This memo covers 9 crystals that contain tin. For each, Young's modulus, formation energy, Poisson's ratio and Debye temperature were calculated with SevenNet-0, using SevenNet 0.13.0.

| crystal | Young's modulus (GPa) | formation energy (eV/atom) | Poisson's ratio | elastic Debye temperature (K) |
|---|---|---|---|---|
| SiSn3 (P-4m2) | 39.73 | 0.12 | 0.362 | 180 |
| BaGa4Sn (P3m1) | 14.44 | −0.31 | 0.429 | 107 |
| NiAgPd4Sn2 (Pmmm) | 85.02 | −0.34 | 0.395 | 226 |
| TiSnS4 (Imma) | 45.03 | −0.84 | 0.293 | 258 |
| BaSnSO2 (P4/mmm) | 136.20 | −1.64 | 0.274 | 382 |
| K2Si2Sn2O7 (P-3m1) | 62.04 | −2.25 | 0.263 | 333 |
| Mg5SnO6 (C2/m) | 118.27 | −2.28 | 0.354 | 483 |
| HfSiSn2O8 (P2) | 219.23 | −2.31 | 0.315 | 511 |
| Ba3Nb2SnO9 (P-3m1) | 174.47 | −2.60 | 0.259 | 441 |

BaGa4Sn has the highest Poisson's ratio in the table, at 0.429. Ba3Nb2SnO9 has the lowest, at 0.259. The trend is positive. Crystals whose Poisson's ratio is higher usually show a higher formation energy.

An exception: Mg5SnO6 has a higher Poisson's ratio than TiSnS4 (0.354, 0.293), but a lower formation energy (−2.28 eV/atom, −0.84 eV/atom). Compare also HfSiSn2O8 with BaSnSO2. The Poisson's ratio is higher for HfSiSn2O8 (0.315) than for BaSnSO2 (0.274). The formation energy does not follow. It is lower for HfSiSn2O8 (−2.31 eV/atom) than for BaSnSO2 (−1.64 eV/atom). Mean Poisson's ratio: 0.293 for the 5 crystals that contain oxygen, 0.370 for the rest.